**Band gap, electron affinity and ionisation energy of films that contain arsenic**

Here are the band gap, electron affinity and ionisation energy of 10 films that contain arsenic, as obtained from HSE03 calculations with VASP. These runs start from structures that had already been relaxed with PBEsol.

| crystal | crystal structure | film | band gap (eV) | electron affinity (eV) | ionisation energy (eV) |
|---|---|---|---|---|---|
| Ti2Rh2SbAs(110) | – | 8 Å, Sb at the surface | 0.3 | 4.07 | 4.329 |
| Ti2Rh2AsP(110) | – | 8 Å, P at the surface | 0.4 | 3.70 | 4.100 |
| TiRhAs(110) | – | 8 Å, As at the surface | 0.4 | 3.85 | 4.292 |
| Al2AsP(11-20) | R3m | 5.9 Å | 0.7 | 5.04 | 5.791 |
| InAs(110) | zinc blende | 12.9 Å | 1.1 | 4.09 | 5.153 |
| GaInAs2(11-20) | R3m | 10.4 Å | 1.2 | 3.96 | 5.163 |
| Al4Sb3As(010) | Cm | 4.3 Å | 1.9 | 3.63 | 5.579 |
| AlAs(10-10) | wurtzite | 10.4 Å | 2.0 | 3.66 | 5.694 |
| GaAs(110) | zinc blende | 4.0 Å | 2.1 | 3.47 | 5.531 |
| Ga3As2P(100) | Imm2 | 3.9 Å | 2.2 | 3.49 | 5.648 |

There is a tendency for the electron affinity to be smaller where the band gap is larger. InAs(110) has a larger band gap than Ti2Rh2AsP(110) (1.1 eV vs. 0.4 eV), yet the electron affinity of InAs(110) is larger: 4.09 eV vs. 3.70 eV. The electron affinity ranges from 3.47 eV for GaAs(110) up to 5.04 eV for Al2AsP(11-20).